**Table of calculated density of states near the Fermi level, outward shift of the neighbours and maximum shift of a host atom: point defects in crystals that contain platinum**

We calculate the density of states near the Fermi level, outward shift of the neighbours and maximum shift of a host atom of 12 point defects in crystals that contain platinum with PBEsol, using the unnamed plane-wave code, and collect the values in the table below.

```
crystal       crystal structure                                                                                       defect  DOS within 0.4 eV of the Fermi level (states/eV per atom)  mean outward shift of neighbours (Å)  max. shift of a host atom (Å)
Ni5Pt2IrSi8                  Pm                                            Pt-on-Ni antisite (site 2 of 5), cell of 32 atoms                                                        0.3                                 0.068                          0.169
Pd5PtSi3                   Amm2                                  Pt-on-Si antisite (next to 7 Pd and 2 Pt), cell of 36 atoms                                                        0.4                                 0.128                          0.439
Ti3Pd3Pt2Si8                 Pm                                                  Pt vacancy (11-fold site), cell of 31 atoms                                                        0.5                                -0.068                          0.318
Pt2W                       Immm                                                                 Pt vacancy, cell of 26 atoms                                                        0.5                                -0.036                          0.112
Al4CuPt                    R-3m                                                   Al vacancy (4-fold site), cell of 23 atoms                                                        0.3                                 0.033                          0.046
ZnCuAgPt                   Pmm2                                                                 Zn vacancy, cell of 31 atoms                                                        0.4                                -0.031                          0.093
Pt4Si3Ge                     Pm                                                   Pt vacancy (site 3 of 4), cell of 31 atoms                                                        0.3                                -0.101                          0.299
FeCo2Pt                    Pmmm                                                                 Co vacancy, cell of 31 atoms                                                        1.1                                -0.021                          0.101
SrPtSb                    P-6m2               Sb-on-Pt antisite, +0.75% biaxial strain in the (0001) plane, cell of 24 atoms                                                        0.4                                 0.103                          0.646
Al3Pt2                    P-3m1  Pt-on-Al antisite (6-fold site), −0.8% biaxial strain in the (0001) plane, cell of 45 atoms                                                        0.2                                 0.097                          0.099
NiPtMo                     Imm2                                                          Pt-on-Ni antisite, cell of 27 atoms                                                        0.7                                 0.028                          0.047
ThPt2Si2                   Immm                 Si-on-Pt antisite, −1.2% biaxial strain in the (100) plane, cell of 25 atoms                                                        0.4                                 0.074                          0.111
```

Sorting by maximum shift of a host atom leaves the outward shift of the neighbours without a recognizable pattern.